## The formation energy, product of resistivity and mean free path, Poisson's ratio and c-axis Drude plasma energy of crystals that contain nickel

The following table lists 10 crystals that contain nickel together with their formation energy, product of resistivity and mean free path, Poisson's ratio and c-axis Drude plasma energy, values that were obtained from PBEsol calculations carried out in the unnamed code.

```
crystal     structure  formation energy (eV/atom)  resistivity × mean free path (×10⁻¹⁶ Ω m²)  Poisson's ratio  c-axis Drude plasma energy (eV)
YNi2Si2        I4/mmm                     −0.9260                                       9.760           0.2842                              5.9
Mg2Ni3N          R-3m                      0.1179                                      12.430           0.3264                              5.3
In2Ni2SnSb      P-4m2                     −0.1867                                      15.013           0.3260                              4.1
HfNiGe         P6_3mc                     −0.7919                                      41.692           0.2581                              1.5
Al3CoNiRu        P4mm                     −0.6485                                      15.470           0.2563                              3.4
In2Ni3Pd        P-6m2                     −0.0888                                      11.654           0.3512                              3.2
AlNiRh           P3m1                     −0.3554                                       9.120           0.3018                              3.5
BaZn2Ni           R3m                     −0.1836                                      12.356           0.3544                              3.3
Ti3Ni2Mo       P4/mmm                     −0.3076                                       8.351           0.3695                              3.7
InNiCu           I4mm                     −0.0138                                       7.717           0.4071                              7.3
```

Within this set, Mg2Ni3N has the highest formation energy, at 0.1179 eV/atom, whereas YNi2Si2 has the lowest formation energy, at −0.9260 eV/atom. There is a general tendency for the Poisson's ratio to increase along with the formation energy: a higher formation energy usually goes together with a higher Poisson's ratio. Mg2Ni3N runs against this tendency: its formation energy of 0.1179 eV/atom is higher than that of Ti3Ni2Mo (−0.3076 eV/atom), yet its Poisson's ratio, 0.3264, is lower than the 0.3695 found for Ti3Ni2Mo. The comparison of Al3CoNiRu with YNi2Si2 gives a further exception. Here the higher formation energy belongs to Al3CoNiRu (−0.6485 eV/atom, against −0.9260 eV/atom for YNi2Si2), while the Poisson's ratio of Al3CoNiRu, at 0.2563, is lower than the 0.2842 found for YNi2Si2. The mean formation energy is −0.0964 eV/atom among the 3 crystals that contain indium and −0.4422 eV/atom among those that do not.